Calculations with PBEsol in the unnamed code gave density of states near the Fermi level, maximum zone-centre phonon frequency without LO shift and volume per atom for 8 crystals of two elements. The table collects the results.

```
crystal   structure  DOS within 0.2 eV of the Fermi level (states/eV per atom)  max. phonon at Γ, no LO shift (cm⁻¹)  volume per atom (Å³)
GaAs      NiAs type                                                       0.41                                158.49                18.830
Cd3Pd    Cu3Au type                                                       0.31                                159.27                18.016
CoPt      CsCl type                                                       1.68                                208.78                13.100
V3Pb          Pm-3n                                                       1.50                                240.81                15.219
MnS       rock salt                                                       0.62                                259.83                15.095
NiAs      NiAs type                                                       0.55                                299.64                13.865
Al7Ru          Cmmm                                                       0.47                                371.84                15.040
Si7C           P3m1                                                       0.11                                711.45                17.442
```

The volume per atom and the density of states near the Fermi level tend to move in opposite directions in this table. Compare GaAs with Si7C. The volume per atom of GaAs is larger: 18.830 Å³ against 17.442 Å³. The density of states near the Fermi level of GaAs is higher: 0.41 states/eV per atom against 0.11 states/eV per atom.